The following data cover 16 crystals of space group P3m1. For each crystal they give the volume per atom, density and net spin moment per atom, calculated with PBE+D3(BJ) in GPAW.

| crystal | volume per atom (Å³) | density (g/cm³) | net moment per atom (μB) |
|---|---|---|---|
| Re2Te3Se | 23.043 | 10.0 | 0.18 |
| VSnSe3S | 21.645 | 5.6 | 0.18 |
| ZrVSe2S2 | 20.301 | 5.0 | 0.17 |
| VSnS4 | 19.853 | 4.2 | 0.17 |
| Hf3V2Te2Se8 | 22.826 | 7.4 | 0.15 |
| VMoSe3S | 18.805 | 6.1 | 0.15 |
| VWSeS3 | 17.531 | 6.5 | 0.14 |
| NbVTeS3 | 19.270 | 5.3 | 0.13 |
| VMoSeS3 | 17.413 | 5.1 | 0.12 |
| Re2TeSeS2 | 19.188 | 9.3 | 0.08 |
| TiReSe2S2 | 18.936 | 6.7 | 0.07 |
| VW3Se3S5 | 18.083 | 7.6 | 0.07 |
| Ti2VMoS8 | 17.572 | 3.9 | 0.07 |
| TiReW2S8 | 17.476 | 6.8 | 0.03 |
| ReW2MoSe8 | 19.614 | 9.0 | 0.02 |
| PtReMo2S8 | 17.305 | 6.6 | 0.02 |

Re2Te3Se shows the largest volume per atom in the table, with 23.043 Å³. PtReMo2S8 lies at the other end, with 17.305 Å³. Crystals with a larger volume per atom tend to have a larger net spin moment per atom. The trend does not hold for ReW2MoSe8 relative to VWSeS3. The volume per atom is larger for ReW2MoSe8 (19.614 Å³) than for VWSeS3 (17.531 Å³). The net spin moment per atom of ReW2MoSe8 (0.02 μB) is nonetheless smaller than that of VWSeS3 (0.14 μB). A mean volume per atom of 18.721 Å³ is found for the 13 crystals that contain sulfur. The other crystals give a mean of 21.828 Å³. With 18.805 Å³ and 18.936 Å³, the volumes per atom of VMoSe3S and TiReSe2S2 are close. Their net spin moments per atom of 0.15 μB and 0.07 μB are not.